Effective hole mass and formation energy in crystals of three elements

This entry collects effective hole mass and formation energy for 14 crystals of three elements. None of the values is measured: I calculated all of them in VASP with LAK.

| crystal | hole mass (mₑ) | formation energy (eV/atom) |
|---|---|---|
| ScBiO3 (R3m) | 2.55 | −2.510 |
| MoPb2O5 (C2/m) | 2.08 | −2.010 |
| CsPbBr3 (Pnma) | 1.61 | −1.712 |
| SnSiO4 (P-42_1m) | 1.60 | −2.318 |
| CsSrBr3 (Pnma) | 1.43 | −2.436 |
| ScNbO4 (P-4m2) | 1.34 | −3.221 |
| K2SnBr6 (P4/mnc) | 1.23 | −1.514 |
| TiNiSi (half-Heusler) | 0.97 | −0.681 |
| BaTiSe3 (P3m1) | 0.88 | −1.294 |
| ZnSiN2 (P3m1) | 0.81 | −0.610 |
| ZrSiC2 (P3m1) | 0.81 | −0.118 |
| CsBaH3 (cubic perovskite) | 0.78 | −0.430 |
| Al4SbAs3 (P-43m) | 0.25 | −0.464 |
| Al2SbAs (P-4m2) | 0.23 | −0.371 |

A higher formation energy mostly goes with a smaller effective hole mass in this table. Compare MoPb2O5 and ScNbO4. Although the formation energy of MoPb2O5 (−2.010 eV/atom) is higher than that of ScNbO4 (−3.221 eV/atom), the effective hole mass of MoPb2O5 (2.08 mₑ) is larger than that of ScNbO4 (1.34 mₑ). The 4 crystals that contain oxygen have a mean formation energy of −2.515 eV/atom. The others average −0.963 eV/atom. Of the crystals listed, ZrSiC2 has the highest formation energy, −0.118 eV/atom, and ScNbO4 the lowest, −3.221 eV/atom.